### Crystals that contain arsenic: calculated minimum optical phonon frequency, shear modulus and bulk modulus

I calculated the minimum optical phonon frequency, shear modulus and bulk modulus of 15 crystals that contain arsenic with PET-MAD-S 1.6 in UPET 0.3.1 and list the results in the table below.

| crystal | min. optical phonon at Γ (cm⁻¹) | shear modulus (GPa) | bulk modulus (GPa) |
|---|---|---|---|
| BeInAs (P6_3/mmc) | -28.8 | 16.24 | 38.1 |
| Ga2SnPbAs2P2 (Cm) | 17.6 | 28.22 | 60.9 |
| In6SbAs3N2 (P3m1) | 26.6 | 24.81 | 64.9 |
| In5SbAs3P (R3m) | 29.7 | 24.22 | 54.2 |
| TiTl2As2S6 (P-3) | 35.6 | 15.52 | 31.3 |
| Al2InBAs4 (R3m) | 45.6 | 38.00 | 71.1 |
| In2BSb2As (Imm2) | 46.9 | 26.34 | 56.3 |
| Al6Sb3As2P (Cm) | 49.2 | 33.15 | 59.5 |
| In4As2PN (P-42m) | 62.3 | 28.88 | 72.3 |
| MgSiAsP (R3m) | 63.5 | 22.89 | 56.8 |
| MgGa2As2 (R-3m) | 78.8 | 35.90 | 64.3 |
| Al3AsP2 (P3m1) | 80.2 | 44.79 | 75.4 |
| AlGa2AsP2 (Cm) | 91.9 | 45.43 | 73.9 |
| Al3AsPN (Imm2) | 116.4 | 60.04 | 101.2 |
| Nb3AsP2 (Cm) | 118.4 | 97.33 | 164.5 |

As a rule, though not without exceptions, the crystals with a higher shear modulus are also those whose minimum optical phonon frequency is higher. An exception: Ga2SnPbAs2P2 has a higher shear modulus than MgSiAsP (28.22 GPa against 22.89 GPa), yet its minimum optical phonon frequency of 17.6 cm⁻¹ is lower than the 63.5 cm⁻¹ of MgSiAsP. At the upper end of the minimum optical phonon frequency values lies Nb3AsP2 with 118.4 cm⁻¹. At the lower end lies BeInAs with -28.8 cm⁻¹. Where a phonon frequency in this table is negative, it represents an imaginary mode. I take this as evidence that the structure is not stable in this form.